## Computed values of ionisation energy and electron affinity for sheets that contain selenium

I used CP2K with PBE to calculate the ionisation energy and electron affinity of 8 sheets that contain selenium. The table collects the results. The structures used here were relaxed beforehand with PBE+D3(BJ).

| crystal | form | ionisation energy (eV) | electron affinity (eV) |
|---|---|---|---|
| Hf2TiSe6 | single layer | 5.28 | 5.19 |
| ZrHf2SeS5 | single layer | 6.27 | 5.30 |
| HfSe2 | 5 layers | 5.60 | 5.13 |
| WSe2 | parallel, Se over Se | 4.96 | 3.49 |
| PtSe2 | 2 layers | 4.76 | 4.51 |
| ZrHfSe4 | single layer | 5.60 | 5.18 |
| HfSeS | 4 layers | 5.77 | 5.07 |
| PtSnSe2S2 | 2 layers | 5.35 | 4.80 |

The electron affinity tends to grow with the ionisation energy, with some exceptions. The tendency does not hold for HfSeS and Hf2TiSe6. The ionisation energy of HfSeS is higher (5.77 eV against 5.28 eV), but its electron affinity (5.07 eV) is smaller than that of Hf2TiSe6 (5.19 eV). The 5 crystals that contain hafnium have a mean ionisation energy of 5.70 eV, the others one of 5.02 eV.